### Densities of states at the Fermi level of crystals that contain hafnium

The table lists the densities of states at the Fermi level of 6 crystals that contain hafnium, as calculated with PW91 in FLEUR. The crystal structures had previously been relaxed with PBE. The mean atomic mass is not a result of the calculations but follows from the chemical formula.

```
crystal  structure  mean atomic mass (u)  DOS at the Fermi level (states/eV per atom)
Zr3HfN4     P4/mmm                  63.5                                         0.31
HfVN2        P-3m1                  64.4                                         0.47
HfMo3N4     P4/mmm                  65.3                                         0.67
HfMoN2       P-3m1                  75.6                                         0.24
HfRuN2       P-3m1                  76.9                                         0.70
HfSi2         Fddd                  78.2                                         0.31
```

No clear relation between the density of states at the Fermi level and the mean atomic mass is apparent in this table. Among the crystals listed, HfRuN2 has the highest density of states at the Fermi level, at 0.70 states/eV per atom, and HfMoN2 the lowest, at 0.24 states/eV per atom.